# Effective hole mass, effective electron mass and band gap of crystals of space group I-4 that contain tellurium

I calculated the effective hole mass, effective electron mass and band gap of 8 crystals of space group I-4 that contain tellurium with LAK. The program used was VASP 6.6.1. The results are collected in the table. The crystal structures had been relaxed with r2SCAN before these calculations. The mean atomic mass depends only on the chemical formula. It is therefore not a calculated property.

| crystal | hole mass (mₑ) | electron mass (mₑ) | band gap (eV) | mean atomic mass (u) |
|---|---|---|---|---|
| Mg4HgTe5 | 0.42 | 0.23 | 2.3 | 93.6 |
| Be4HgTe5 | 0.30 | 1.34 | 2.2 | 87.5 |
| AlGaCdTe4 | 0.34 | 0.57 | 2.0 | 102.8 |
| AlInCdTe4 | 0.32 | 0.50 | 2.0 | 109.2 |
| ScAlCdTe4 | 1.12 | 0.46 | 1.6 | 99.2 |
| Zn4HgTe5 | 0.21 | 0.10 | 1.4 | 110.0 |
| Cd4HgTe5 | 0.18 | 0.08 | 0.9 | 128.8 |
| AlTlCdTe4 | 0.25 | 0.36 | 0.8 | 122.0 |

The band gap and the mean atomic mass seem to move in opposite directions. There may be exceptions to this. Comparing AlInCdTe4 and ScAlCdTe4 shows an exception. The band gap is larger for AlInCdTe4 (2.0 eV) than for ScAlCdTe4 (1.6 eV). The mean atomic mass, however, is higher for AlInCdTe4 (109.2 u) than for ScAlCdTe4 (99.2 u). The band gap ranges from 0.8 eV for AlTlCdTe4 to 2.3 eV for Mg4HgTe5. Of the crystals in the table, 5 contain cadmium. Their mean band gap is 1.5 eV. The mean band gap of all others is 2.0 eV.